Maximum atomic spin moment, band gap on the k-point mesh and volume per atom of crystals of space group R3m

The following table covers 14 crystals of space group R3m and gives their maximum atomic spin moment, band gap on the k-point mesh and volume per atom as calculated with PBE+U in VASP. A gap below 0.1 eV counts as zero.

```
crystal      max. spin moment of an atom (μB)  gap on the k-point mesh (eV)  volume per atom (Å³)
LiCr3Co2O8                               2.85                          0.00                 10.27
LiFe2Ni3O8                               4.19                          0.00                 10.33
Mg3FeNi8O16                              4.24                          0.00                 10.44
LiCo2Rh3O8                               2.64                          0.00                 10.82
ZnFe4CuO8                                4.27                          0.00                 10.98
Mg3AlFeO6                                4.31                          2.22                 11.14
CdFe4NiO8                                4.28                          1.98                 11.55
Ca4V3MnO13                               3.59                          0.00                 12.14
Fe3AsO7                                  4.26                          2.73                 12.59
V6CdPb2O18                               0.00                          1.91                 12.65
Cr11AgO17                                3.42                          0.00                 12.72
LaMn3F15                                 3.00                          1.78                 14.24
GdYMg2Ni8                                6.92                          0.00                 14.30
Rb2ZnFeF6                                3.78                          2.42                 15.93
```

The band gap on the k-point mesh gives no useful indication of the maximum atomic spin moment here. GdYMg2Ni8 has the largest maximum atomic spin moment in the table, at 6.92 μB, and V6CdPb2O18 the smallest, at 0.00 μB. Whether all of these crystals can be made lies outside what these calculations show, and some of them exist only on paper.